**Crystals of space group R3c: band gap, lattice parameter c and volume per atom from calculation**

Listed here are 10 crystals of space group R3c together with their band gap, lattice parameter c and volume per atom, which were obtained from r2SCAN+rVV10 calculations in the unnamed plane-wave code. No calculation is involved in the mean atomic mass, which follows from the composition given by the formula.

| crystal | mean atomic mass (u) | band gap (eV) | c (Å) | volume per atom (Å³) |
|---|---|---|---|---|
| MgSiO3 | 20 | 6.5 | 12.3928 | 8.3 |
| ScAlO3 | 24 | 5.3 | 13.0988 | 9.7 |
| MgTiO3 | 24 | 3.9 | 13.6915 | 10.1 |
| LiTaO3 | 47 | 4.4 | 13.7652 | 10.4 |
| LiNbO3 | 30 | 4.0 | 13.8395 | 10.5 |
| MgHfO3 | 50 | 5.9 | 14.1585 | 11.3 |
| MgPbO3 | 56 | 1.4 | 14.2683 | 11.9 |
| GaBiO3 | 65 | 3.5 | 13.6318 | 11.9 |
| BiFeO3 | 63 | 1.9 | 13.7347 | 12.3 |
| AlInS3 | 48 | 2.3 | 16.8436 | 19.3 |

Crystals with a higher mean atomic mass tend to have a larger volume per atom as well. An exception is GaBiO3: its mean atomic mass (65 u) is higher than that of AlInS3 (48 u), yet its volume per atom, 11.9 Å³, is smaller than that of AlInS3 (19.3 Å³). At the upper end of the range of volume per atom lies AlInS3 with 19.3 Å³, and at the lower end MgSiO3 with 8.3 Å³.